Computed distance to the site's neighbours, density of states near the Fermi level and change in volume per atom for a set of nitrogen-doped crystals

Every value in the table below is a calculated one: VASP was used with PBE to obtain the distance to the site's neighbours, density of states near the Fermi level and change in volume per atom of 12 nitrogen-doped crystals.

```
crystal    crystal structure                                                              defect  mean distance to neighbours (Å)  DOS within 0.4 eV of the Fermi level (states/eV per atom)  change in volume (%)
Si3C2                   R-3m                                           N-doped, cell of 40 atoms                           1.9515                                                      0.186                  -0.7
Zr2CS               P6_3/mmc                                           N-doped, cell of 32 atoms                           2.3215                                                      0.251                  -0.4
NiAsSe                 P2_13                                           N-doped, cell of 24 atoms                           2.1862                                                      0.499                  -3.4
TiH2                fluorite                                           N-doped, cell of 24 atoms                           1.9193                                                      0.405                   3.8
Ta4NbC5                 C2/m                                           N-doped, cell of 30 atoms                           2.2967                                                      0.328                  -0.1
HfNbC2                 P-6m2                                           N-doped, cell of 36 atoms                           2.3751                                                      0.425                  -0.3
Si4GeSnC4               P3m1                                           N-doped, cell of 30 atoms                           2.0032                                                      0.190                  -0.2
Hf5Al2C3                R-3m                                           N-doped, cell of 30 atoms                           2.2619                                                      0.285                  -0.8
HfC                   I4/mmm  N-doped, −0.8% biaxial strain in the (001) plane, cell of 32 atoms                           2.3185                                                      0.143                  -0.2
HfMoC                   P3m1                                           N-doped, cell of 27 atoms                           2.1964                                                      0.553                  -0.3
MoSi4C5                 P3m1                                           N-doped, cell of 40 atoms                           1.9911                                                      0.256                  -0.5
AgO                 P4_2/mmc                                           N-doped, cell of 32 atoms                           2.1006                                                      0.482                  -0.6
```

If you compare the density of states near the Fermi level with the change in volume per atom crystal by crystal, no clear trend appears. The mean density of states near the Fermi level is 0.291 states/eV per atom for the 9 crystals that contain carbon and 0.462 states/eV per atom for all other crystals in the table.